# Crystals that contain gallium: maximum zone-centre phonon frequency without LO shift, minimum optical phonon frequency, formation energy and shear modulus

In this experiment 11 crystals that contain gallium were calculated with MACE-MPA-0+D3(BJ) in MACE 0.3.16, and their maximum zone-centre phonon frequency without LO shift, minimum optical phonon frequency, formation energy and shear modulus are set out below.

| crystal | structure | max. phonon at Γ, no LO shift (cm⁻¹) | min. optical phonon at Γ (cm⁻¹) | formation energy (eV/atom) | shear modulus (GPa) |
|---|---|---|---|---|---|
| Ga5In3TeSe7 | Cm | 283.3 | 19.96 | -0.5201 | 18.41 |
| Ga2In2As3N | Pm | 471.2 | 46.69 | -0.1177 | 26.01 |
| Ga3In3TeSe5 | Cm | 253.8 | 45.06 | -0.5033 | 17.04 |
| Ga8Te2Se5S | Pm | 290.8 | 20.98 | -0.5339 | 19.47 |
| AlGa4P5 | I-4m2 | 445.5 | 72.29 | -0.4456 | 40.59 |
| Al2GaIn2As5 | Cm | 349.8 | 51.53 | -0.2899 | 27.30 |
| Y2Sc3GaN6 | Cm | 636.1 | 98.61 | -1.6343 | 107.23 |
| Al3Ga3SbAs5 | Cm | 363.9 | 53.07 | -0.3117 | 32.47 |
| ScGaIn2Sb4 | P3m1 | 215.1 | 15.54 | -0.1171 | 10.26 |
| Ga4TeSe3 | Cm | 284.0 | 20.88 | -0.5220 | 19.64 |
| GaInSe2 | P-6m2 | 278.5 | 20.15 | -0.5369 | 17.75 |

Of the crystals in the table, Y2Sc3GaN6 has the highest shear modulus, at 107.23 GPa, and ScGaIn2Sb4 the lowest, at 10.26 GPa. Sorting the table by maximum zone-centre phonon frequency without LO shift shows the shear modulus increasing for the most part. An exception is Ga2In2As3N: its maximum zone-centre phonon frequency without LO shift is higher than that of Al3Ga3SbAs5 (471.2 cm⁻¹ against 363.9 cm⁻¹), yet its shear modulus is lower (26.01 GPa against 32.47 GPa).